The table below lists the maximum shift of a host atom and maximum gap near the Fermi level of 11 point defects in crystals that contain selenium, all calculated with PBE+D3(BJ) in GPAW.

```
crystal   crystal structure                                            defect  max. shift of a host atom (Å)  max. gap near the Fermi level (eV)
SiSe2                  Ibam               Se-on-Si antisite, cell of 36 atoms                           0.39                                 1.3
MoSe2              P6_3/mmc                      Se vacancy, cell of 23 atoms                           0.06                                 0.2
HfSeS                  P2/m                 Hf interstitial, cell of 25 atoms                           0.11                                 0.3
Ga4SeS3                P3m1                 Ga interstitial, cell of 33 atoms                           0.26                                 1.1
W4Se5S3                  Pm   S-on-W antisite (site 2 of 4), cell of 24 atoms                           0.08                                 0.3
Mo4Se3S5                 Pm  Se-on-S antisite (site 4 of 5), cell of 24 atoms                           0.03                                 0.6
Ga2TeSe                  Cm        Te vacancy (site 1 of 3), cell of 35 atoms                           0.53                                 0.7
HfSnSe4               P-3m1                  H interstitial, cell of 25 atoms                           0.36                                 0.2
Mo2SeS3                P3m1                  O interstitial, cell of 25 atoms                           1.50                                 0.4
Ga2SeS                P-6m2                Se-on-S antisite, cell of 32 atoms                           0.03                                 1.0
WMoSe2S2               P3m1        Se vacancy (next to 3 W), cell of 23 atoms                           0.08                                 0.4
```

Across these crystals, the maximum shift of a host atom and the maximum gap near the Fermi level do not appear to be related in any obvious way.